Band gaps across crystals of three elements

Below are 8 crystals of three elements. The band gaps shown for them are PW91 results from GPAW 26.7.0. The geometries were fixed in advance. They had been relaxed with PBEsol. The mean atomic mass is the exception among the columns. It follows from the formula alone.

| crystal | structure | band gap (eV) | mean atomic mass (u) |
|---|---|---|---|
| ZrSiTe | P4/nmm | 0.0 | 82.3 |
| Ir3RuSi8 | Cmmm | 0.0 | 75.2 |
| SrFe2As2 | I4/mmm | 0.0 | 69.8 |
| MoSiGe | I4mm | 0.0 | 65.6 |
| Al4Sb3P | Pmm2 | 0.6 | 63.0 |
| NbAsO4 | Cmmm | 0.4 | 38.6 |
| Li8HfO6 | R-3 | 5.4 | 22.0 |
| Li2MnO3 | C2/m | 1.5 | 19.5 |

- Look at the 3 crystals that contain oxygen. On average their band gap is 2.4 eV. For the rest it is 0.1 eV.
- Now compare the mean atomic mass with the band gap. Crystals whose mean atomic mass is higher mostly have a smaller band gap. This is a tendency, not a strict rule.
- Al4Sb3P and NbAsO4 break the pattern. The mean atomic mass of Al4Sb3P is higher: 63.0 u against 38.6 u. But its band gap is larger: 0.6 eV against 0.4 eV.